## Calculated volume per atom and formation energy of crystals that contain silicon

The table lists the volume per atom and formation energy of 6 crystals that contain silicon, which we calculate with PBEsol in VASP.

```json
[
  {"crystal": "Ti2SiGe3 (C222_1)", "volume per atom (Å³)": 15.07, "formation energy (eV/atom)": -0.5464},
  {"crystal": "CoNi3Si3Ge (Imm2)", "volume per atom (Å³)": 11.58, "formation energy (eV/atom)": -0.4863},
  {"crystal": "ZrTa7Si8 (Amm2)", "volume per atom (Å³)": 15.89, "formation energy (eV/atom)": -0.3614},
  {"crystal": "Ni2Ru5Si2Ge2 (P3m1)", "volume per atom (Å³)": 13.34, "formation energy (eV/atom)": -0.2439},
  {"crystal": "SiGe (zinc blende)", "volume per atom (Å³)": 21.24, "formation energy (eV/atom)": 0.0153},
  {"crystal": "Si4Ge7Sn5 (P3m1)", "volume per atom (Å³)": 25.44, "formation energy (eV/atom)": 0.1085}
]
```

The formation energy ranges from −0.5464 eV/atom for Ti2SiGe3 to 0.1085 eV/atom for Si4Ge7Sn5. We see volume per atom and formation energy move together in most rows: a crystal with a larger volume per atom usually has a higher formation energy. Ti2SiGe3 and CoNi3Si3Ge go against this tendency. The volume per atom of Ti2SiGe3 is larger (15.07 Å³ against 11.58 Å³), yet its formation energy is lower (−0.5464 eV/atom against −0.4863 eV/atom).